Crystals that contain antimony and their calculated effective electron mass, effective hole mass and volume per atom

The table lists the effective electron mass, effective hole mass and volume per atom of 17 crystals that contain antimony, as calculated with PBEsol in VASP.

```
crystal        structure  electron mass (mₑ)  hole mass (mₑ)  volume per atom (Å³)
Al3Sb2P            I-4m2               0.177            0.21                  26.1
KCrSbAsS7             P1               0.645            1.63                  24.8
Mg2Ge2SbAs3           C2               0.057            0.11                  26.1
B5Sb4As              R3m               0.313            0.21                  17.1
AlGa2InSb2AsP         Cm               0.043            0.08                  26.2
Li2PbSb2O7        I4/mmm               0.379            1.34                  12.0
Al3GaSb4              Cc               0.076            0.13                  29.2
Al2Ga3Sb5            R3m               0.029            0.07                  28.9
CsRbAgSbCl6        F-43m               0.349            0.36                  29.2
Al4GaSb4As            Cm               0.209            0.15                  27.9
Al2Ga2SbAs3         Cmm2               0.055            0.11                  24.3
CsKAgSbCl6         F-43m               0.348            0.36                  29.1
Cs2LiSbI6          Fm-3m               0.333            0.87                  41.0
AlGa2Sb2As          Imm2               0.039            0.09                  26.7
Sc2Ga3Sb5           Imm2               0.482            0.90                  31.2
CsSb2Se4             P-1               0.534            0.57                  29.9
Al2Ga4SbP5            Pm               0.129            0.27                  21.5
```

Among these crystals, the effective electron mass of KCrSbAsS7 is the largest, at 0.645 mₑ. That of Al2Ga3Sb5 is the smallest, at 0.029 mₑ. In most cases, the crystals with a larger effective hole mass are also those with a larger effective electron mass. An exception is found in Li2PbSb2O7 and CsSb2Se4: although the effective hole mass of Li2PbSb2O7 is larger (1.34 mₑ against 0.57 mₑ), its effective electron mass is smaller than that of CsSb2Se4 (0.379 mₑ against 0.534 mₑ). The tendency is also not followed by Cs2LiSbI6 relative to CsRbAgSbCl6. At 0.87 mₑ, the effective hole mass of Cs2LiSbI6 is larger than that of CsRbAgSbCl6 (0.36 mₑ), whereas the effective electron mass of Cs2LiSbI6, at 0.333 mₑ, is smaller than that of CsRbAgSbCl6, at 0.349 mₑ. Separating the 8 crystals that contain aluminium from the rest gives a mean effective electron mass of 0.095 mₑ for the former and 0.382 mₑ for the latter.